# Bulk modulus, Poisson's ratio and elastic constant C11 in a set of crystals of two elements

For 14 crystals of two elements, the bulk modulus, Poisson's ratio and elastic constant C11 were obtained from MACE-MPA-0 calculations carried out with MACE, and the results are collected in the following table.

```json
[
  {"crystal": "Ta3Ir", "structure": "Pm-3n", "bulk modulus (GPa)": 328, "Poisson's ratio": 0.3655, "C11 (GPa)": 490.0},
  {"crystal": "Nb3W5", "structure": "Im-3m", "bulk modulus (GPa)": 302, "Poisson's ratio": 0.3388, "C11 (GPa)": 511.4},
  {"crystal": "FeRu7", "structure": "Fm-3m", "bulk modulus (GPa)": 283, "Poisson's ratio": 0.2416, "C11 (GPa)": 448.7},
  {"crystal": "AlIr", "structure": "CsCl type", "bulk modulus (GPa)": 266, "Poisson's ratio": 0.3184, "C11 (GPa)": 374.2},
  {"crystal": "IrO2", "structure": "rutile", "bulk modulus (GPa)": 256, "Poisson's ratio": 0.3564, "C11 (GPa)": 288.2},
  {"crystal": "GaIr", "structure": "CsCl type", "bulk modulus (GPa)": 246, "Poisson's ratio": 0.4124, "C11 (GPa)": 278.4},
  {"crystal": "NbRh", "structure": "P4/mmm", "bulk modulus (GPa)": 213, "Poisson's ratio": 0.3443, "C11 (GPa)": 343.9},
  {"crystal": "CoCu", "structure": "WC type", "bulk modulus (GPa)": 162, "Poisson's ratio": 0.3374, "C11 (GPa)": 278.5},
  {"crystal": "CrH2", "structure": "fluorite", "bulk modulus (GPa)": 104, "Poisson's ratio": 0.2195, "C11 (GPa)": 217.1},
  {"crystal": "FeN", "structure": "rock salt", "bulk modulus (GPa)": 86, "Poisson's ratio": 0.2460, "C11 (GPa)": 150.4},
  {"crystal": "LuAg", "structure": "CsCl type", "bulk modulus (GPa)": 76, "Poisson's ratio": 0.2852, "C11 (GPa)": 115.8},
  {"crystal": "CeS", "structure": "rock salt", "bulk modulus (GPa)": 72, "Poisson's ratio": 0.2458, "C11 (GPa)": 198.2},
  {"crystal": "SiSn", "structure": "wurtzite", "bulk modulus (GPa)": 66, "Poisson's ratio": 0.3220, "C11 (GPa)": 101.1},
  {"crystal": "TmSc", "structure": "WC type", "bulk modulus (GPa)": 44, "Poisson's ratio": 0.2385, "C11 (GPa)": 80.3}
]
```

As a rule, those crystals whose bulk modulus is higher also have an elastic constant C11 that is higher. Not every crystal fits. Ta3Ir has a higher bulk modulus than Nb3W5 (328 GPa against 302 GPa), but a lower elastic constant C11 (490.0 GPa against 511.4 GPa). Those 4 crystals in the table that contain iridium average 274 GPa in bulk modulus, while the others average 141 GPa.